### Calculated distance to the site's neighbours and change in volume per atom of point defects in crystals that contain tin

The table below lists the distance to the site's neighbours and change in volume per atom of 7 point defects in crystals that contain tin, as calculated with PBEsol in ABINIT 10.8.3.

```
crystal     crystal structure                      defect  mean distance to neighbours (Å)  change in volume (%)
Si4SnC5                  P3m1   N-doped, cell of 40 atoms                           1.9451                 -0.23
Ge3Sn3N8                   Pm                     12.5% C                           2.0453                  2.51
TiSnO4                   Cmmm  Zr-doped, cell of 24 atoms                           2.0779                  2.77
SnC                    P6_3mc                       25% N                           2.1853                  1.02
Ca2SnP2Cl2                 Pm                      25% Si                           2.5015                  0.56
Si4GeSn3                P-43m                      25% Ga                           2.5781                  1.38
GeSn              zinc blende                       25% P                           2.6359                 -0.02
```

Ordering the crystals by change in volume per atom does not bring any evident order to their distance to the site's neighbours. No crystal in the table exceeds Zr-doped TiSnO4 in change in volume per atom, which reaches 2.77 % there, and none falls below N-doped Si4SnC5, at -0.23 %.